# Computed minimum direct gaps of crystals of space group I-4m2

The table below covers 10 crystals of space group I-4m2. Its columns give the minimum direct gaps. None of these values was measured. They come from WC calculations in FLEUR MaX-R8.1. The structures used here come from an earlier relaxation with PBE. Unlike the other columns, the mean atomic mass depends only on the formula.

| crystal | minimum direct gap (eV) | mean atomic mass (u) |
|---|---|---|
| Ga2TlP3 | 0.2 | 72.79 |
| Zn5Se3S2 | 1.2 | 62.79 |
| Ga3AsP2 | 0.9 | 57.67 |
| ZnCd2S3 | 1.1 | 64.40 |
| ZnCd2Se3 | 0.5 | 87.85 |
| Cd3Te2S | 0.4 | 104.08 |
| YSc2InN4 | 0.7 | 43.71 |
| ZnCd2Te3 | 0.5 | 112.17 |
| Al3AsP2 | 1.8 | 36.30 |
| ZrTiO4 | 2.5 | 33.85 |

The minimum direct gap and the mean atomic mass mostly move in opposite directions here. Where the minimum direct gap is larger, the mean atomic mass is usually lower. The tendency does not always hold. For ZnCd2Te3 the minimum direct gap is 0.5 eV, for Ga2TlP3 it is 0.2 eV. The mean atomic mass of ZnCd2Te3 is 112.17 u, which is higher than the 72.79 u of Ga2TlP3. ZrTiO4 has the largest minimum direct gap in the table, at 2.5 eV. Ga2TlP3 has the smallest minimum direct gap, at 0.2 eV.